# Computed shear modulus and bulk modulus across crystals that contain potassium

This page gives calculated shear modulus and bulk modulus for 9 crystals that contain potassium. The calculations were done in SevenNet at the SevenNet-l3i5 level. The mean atomic mass is simply derived from the formula, so it does not depend on the calculations.

```
crystal,shear modulus (GPa),bulk modulus (GPa),mean atomic mass (u)
K2NaSbS4 (I-42m),3.4,16,44
K2WCl6 (Fm-3m),3.8,11,53
KTlI2 (P-3m1),3.9,13,124
CsRb3K2Br6 (Cmmm),5.4,14,79
KNa2Te3 (P-62m),6.2,20,78
K3S2O (P3),7.0,26,33
Rb3KHg2O4 (Amm2),10.8,22,76
KCeRu2O6 (P4/mmm),51.9,194,48
K4TaBiSb2O12 (I4/mmm),94.5,119,49
```

There is a rough trend that the shear modulus is higher where the bulk modulus is higher. The trend breaks for K2NaSbS4 and KTlI2. K2NaSbS4 has a bulk modulus of 16 GPa and KTlI2 one of 13 GPa, yet the shear modulus is 3.4 GPa for K2NaSbS4 and 3.9 GPa for KTlI2, so lower for K2NaSbS4.